Calculated volume per atom and density of crystals that contain gold

For 9 crystals that contain gold, the volume per atom and density were calculated in GPAW at the LDA level and are listed below. Mean atomic mass in the table comes from the chemical formula, not from the calculations.

| crystal | mean atomic mass (u) | volume per atom (Å³) | density (g/cm³) |
|---|---|---|---|
| Mg2AuRh (P4/mmm) | 87.1 | 15.26 | 9.5 |
| AuGe4 (Ccce) | 97.5 | 18.25 | 8.9 |
| Cu2AuPdSn2 (I4mm) | 111.3 | 16.52 | 11.2 |
| CaAuSb (P6_3/mmc) | 119.6 | 23.87 | 8.3 |
| Y2AgAu (Heusler) | 120.7 | 21.84 | 9.2 |
| Au2O (Pn-3m) | 136.6 | 17.07 | 13.3 |
| RbAuTe (P6_3/mmc) | 136.7 | 31.26 | 7.3 |
| YAu2 (I4/mmm) | 160.9 | 19.71 | 13.6 |
| CuAu3 (Cu3Au type) | 163.6 | 15.54 | 17.5 |

Volume per atom and density tend to move in opposite directions here, with some exceptions. One exception: YAu2 has the larger volume per atom (19.71 Å³ against 15.26 Å³ for Mg2AuRh), yet its density (13.6 g/cm³) is higher than that of Mg2AuRh (9.5 g/cm³).

Although YAu2 takes up more volume per atom than Mg2AuRh, its mean atomic mass of 160.9 u, against 87.1 u, is what makes it the denser of the two. Volume per atom ranges from 15.26 Å³ for Mg2AuRh up to 31.26 Å³ for RbAuTe. Similar volume per atom does not guarantee similar density: Mg2AuRh (15.26 Å³, 9.5 g/cm³) and CuAu3 (15.54 Å³, 17.5 g/cm³) are a case in point.